**Log entry, crystals that contain boron: bulk modulus and Poisson's ratio**

The table below lists the bulk modulus and Poisson's ratio of 10 crystals that contain boron, all calculated with LDA in GPAW 26.7.0.

```
crystal	structure	bulk modulus (GPa)	Poisson's ratio
InBSb2	P-4m2	68.00	0.31
In2BAsP2	I-4m2	85.53	0.32
CuBTe2	I-42d	87.20	0.26
AlGaBAs3	P3m1	87.85	0.25
Sc6InSnB2	Fm-3m	91.49	0.20
Al2BAs2P	I-4m2	96.59	0.26
ScB2	P6/mmm	212.09	0.12
TiAl2B6	R-3m	225.55	0.22
B2PN	P3m1	231.50	0.17
Ti2AlB6	R-3m	255.88	0.15
```

Where the bulk modulus is higher, the Poisson's ratio is usually lower. Take B2PN (bulk modulus 231.50 GPa, Poisson's ratio 0.17) and ScB2 (bulk modulus 212.09 GPa, Poisson's ratio 0.12). The first has the higher bulk modulus, but its Poisson's ratio is higher, which goes against the trend.